The following data cover 6 crystals of space group P4/nmm. For each, the table gives the maximum atomic spin moment and Debye temperature, calculated with PBEsol in VASP.

```
crystal	max. spin moment of an atom (μB)	elastic Debye temperature (K)
LaVBN	0.3	449.09
CdCoAs	0.7	276.49
NaMnAs	3.3	314.83
KMnSb	3.7	212.43
RbMnSb	3.8	178.27
CsMnSb	3.8	154.84
```

The maximum atomic spin moment and the Debye temperature tend to run in opposite directions here. Where the maximum atomic spin moment is larger, the Debye temperature is mostly lower. NaMnAs and CdCoAs show an exception. The maximum atomic spin moment is larger for NaMnAs (3.3 μB, against 0.7 μB for CdCoAs), yet the Debye temperature of NaMnAs is higher: 314.83 K against 276.49 K.